### Maximum shift of a host atom and defect formation energy for a set of point defects in crystals that contain cobalt

Calculations with SevenNet-l3i5 in SevenNet 0.13.0 provided the maximum shift of a host atom and defect formation energy of the 8 point defects in crystals that contain cobalt in the table.

| crystal | crystal structure | defect | max. shift of a host atom (Å) | defect formation energy (eV) |
|---|---|---|---|---|
| Co3NiSi8 | Cmmm | Co interstitial, cell of 25 atoms | 0.1 | 0.15 |
| CoSb3 | Im-3 | Co vacancy, cell of 31 atoms | 0.0 | 0.63 |
| Al9Co7 | Pm-3m | Al-on-Co antisite (site 2 of 3), cell of 32 atoms | 0.1 | 2.47 |
| CoNiSi4 | R-3m | Ni interstitial, cell of 25 atoms | 0.1 | 0.42 |
| CaCo2P2 | I4/mmm | P-on-Co antisite, cell of 25 atoms | 0.1 | 2.08 |
| HfCo2Si2 | I4/mmm | Co-on-Hf antisite, cell of 25 atoms | 0.1 | 3.16 |
| TaNbCo4 | F-43m | Co-on-Ta antisite, cell of 24 atoms | 0.2 | 0.67 |
| Co2NiS4 | spinel | S vacancy, cell of 27 atoms | 0.3 | 1.82 |

The data give no indication of a systematic dependence of the defect formation energy on the maximum shift of a host atom.

The defects are treated as neutral. Defect energies are given with respect to exchange of atoms with the pure elements.